We calculated mean nearest-neighbour distance and surface energy for 11 films with (100) faces. All values come from MACE-MPA-0 calculations carried out in MACE.

```
crystal	crystal structure	film	mean nearest-neighbour distance (Å)	surface energy (J/m²)
CdBiS2Br(100)	C2/m	13.2 Å	2.626	0.246
TaNbN(100)	P4/nmm	7.8 Å	2.120	2.079
LaRhGe3(100)	I4mm	4.4 Å	2.637	0.889
B3P2N(100)	Imm2	9.0 Å	1.692	1.117
Fe2Ni3(100)	C2/m	7.2 Å	2.443	2.522
ZrTiN(100)	Pmn2_1	7.9 Å	2.074	2.106
Zn2CdO3(100)	C2	15.3 Å	2.012	0.797
TaVP2(100)	Imm2	4.8 Å	2.403	2.314
TiO2(100)	P4_2/mnm	7.0 Å	1.889	0.660
AlCu(100)	C2/m	3.8 Å	2.557	1.203
HfO2(100)	P4_2/nmc	5.3 Å	2.135	1.634
```

The surface energy ranges from 0.246 J/m² for CdBiS2Br(100) to 2.522 J/m² for Fe2Ni3(100). Sorting the crystals by mean nearest-neighbour distance does not bring any clear order into their surface energies.